# Calculated values of elastic constant C33 and bulk modulus across crystals of space group I4/mcm

The table below lists the elastic constant C33 and bulk modulus of 8 crystals of space group I4/mcm, calculated with PET-MAD-S 1.6 in UPET.

```
crystal  C33 (GPa)  bulk modulus (GPa)
Th2Zn        89.99                65.8
Al5Pt       232.76               116.6
RuSn2       152.71               111.3
RuGe2       249.13               132.5
KHCl2        21.62                17.5
Th2Ag       122.98                72.0
Hf2Rh       207.14               130.5
Th2Sn        78.71                63.8
```

As a rule, though not in every case, the elastic constant C33 is higher where the bulk modulus is higher. Hf2Rh and Al5Pt go against this tendency. Hf2Rh has the higher bulk modulus (130.5 GPa against 116.6 GPa), yet its elastic constant C33 is lower (207.14 GPa against 232.76 GPa). The 3 crystals that contain thorium have a mean bulk modulus of 67.2 GPa, compared with 101.7 GPa for the rest.